Here we look at 8 crystals of four elements. Their mean nearest-neighbour distance and density were calculated in VASP 6.6.1 with PBE, and the table below shows the results. The mean atomic mass in the table is not a result of the calculations, since it follows directly from the chemical formula. The calculations cannot tell us whether each of these crystals can be made, and a few of them exist only on paper.

| crystal | mean nearest-neighbour distance (Å) | density (g/cm³) | mean atomic mass (u) |
|---|---|---|---|
| Mg2SiCO6 (R32) | 1.567 | 2.94 | 18.5 |
| HfTi2SnO8 (P3m1) | 1.846 | 2.64 | 43.4 |
| MoSnO4F2 (Pmmm) | 1.918 | 4.21 | 39.6 |
| LuScAl2O6 (R3) | 1.952 | 5.76 | 37.0 |
| Fe2CoNiB2 (Fmm2) | 2.134 | 7.82 | 41.8 |
| BaCaRuO4 (I4mm) | 2.151 | 5.71 | 48.9 |
| Ba3ZrSn2O9 (Cmmm) | 2.266 | 6.59 | 59.0 |
| GaIn3AsP3 (Imm2) | 2.494 | 4.70 | 72.8 |

There is a general tendency in the table for the mean atomic mass to increase as the mean nearest-neighbour distance increases. Not every pair follows the trend. Compare LuScAl2O6 and HfTi2SnO8: the mean nearest-neighbour distance is 1.952 Å for LuScAl2O6 and 1.846 Å for HfTi2SnO8, while the mean atomic mass is 37.0 u and 43.4 u, so here the mean atomic mass is lower for the crystal whose mean nearest-neighbour distance is larger. As for the mean nearest-neighbour distance, the two ends of the range are marked by GaIn3AsP3 with 2.494 Å and by Mg2SiCO6 with 1.567 Å.